We calculated the formation energy and minimum direct gap for 13 crystals of three elements with LDA in SIESTA. The results are given in the table.

```
crystal   structure  formation energy (eV/atom)  minimum direct gap (eV)
GeSb2Te4        R3m                      −0.112                     0.20
Sr2CaBi2      P-3m1                      −0.960                     0.21
Cd3Te2Se     P6_3mc                      −0.285                     0.30
Zn2CdSe3       P3m1                      −0.530                     0.93
Ga5As3P2         Cm                      −0.352                     0.93
Zn5Se4S         R3m                      −0.629                     1.41
Cu3AgI4       P-43m                      −0.338                     1.42
WTeS         P6_3mc                      −0.537                     1.44
SrMg2As2      P-3m1                      −1.056                     1.61
Al2CO         I-42d                      −1.411                     2.20
AlBN2         P-6m2                      −0.858                     2.24
ZrHfO4       P2_1/c                      −3.918                     3.62
YAlO3           R32                      −3.657                     4.23
```

In this set, the minimum direct gap ranged from 0.20 eV for GeSb2Te4 to 4.23 eV for YAlO3. As a rule, though not without exceptions, the crystals with the higher formation energy were those with the smaller minimum direct gap. One exception was Cu3AgI4. Its formation energy of −0.338 eV/atom was higher than the −0.960 eV/atom of Sr2CaBi2, but its minimum direct gap of 1.42 eV was larger than the 0.21 eV of Sr2CaBi2.